The table lists density and volume per atom for 16 crystals of space group Cm that contain selenium, calculated at the MACE-MPA-0+D3(BJ) level with MACE. The mean atomic mass requires no calculation beyond the formula.

| crystal | mean atomic mass (u) | density (g/cm³) | volume per atom (Å³) |
|---|---|---|---|
| Bi2Sb2Te4SeS | 128.29 | 7.04 | 30.2 |
| W2TeSe2S | 114.21 | 8.95 | 21.2 |
| Al2GaInTeSe3 | 75.38 | 4.61 | 27.1 |
| Cd4HgSe5 | 104.51 | 5.96 | 29.1 |
| ZrHf2Se4S2 | 92.02 | 6.57 | 23.3 |
| Cd4Te2SeS | 101.98 | 5.48 | 30.9 |
| Hf2TeSe3 | 120.25 | 7.79 | 25.6 |
| Mo3SeS5 | 58.57 | 5.41 | 18.0 |
| Sb4TeSe4O | 94.65 | 6.05 | 26.0 |
| HfSeS | 96.51 | 7.07 | 22.7 |
| Cd2SeS | 83.96 | 5.15 | 27.1 |
| TaNbV2Se10 | 83.25 | 5.15 | 26.8 |
| Sn4SeS7 | 64.85 | 4.76 | 22.6 |
| Mg6Te5Se | 71.90 | 3.76 | 31.8 |
| LiAsSe2 | 59.95 | 4.84 | 20.6 |
| Cd2TeSe | 107.85 | 5.62 | 31.9 |

The density is highest for W2TeSe2S, at 8.95 g/cm³, and lowest for Mg6Te5Se, at 3.76 g/cm³. Mean atomic mass and density tend to increase together across the table. Counter to this, the density of Al2GaInTeSe3 (4.61 g/cm³) is lower than that of Mo3SeS5 (5.41 g/cm³), although Al2GaInTeSe3 has the higher mean atomic mass (75.38 u against 58.57 u). Despite heavier atoms, Al2GaInTeSe3 falls below Mo3SeS5 in density since its volume per atom, 27.1 Å³, is larger than 18.0 Å³.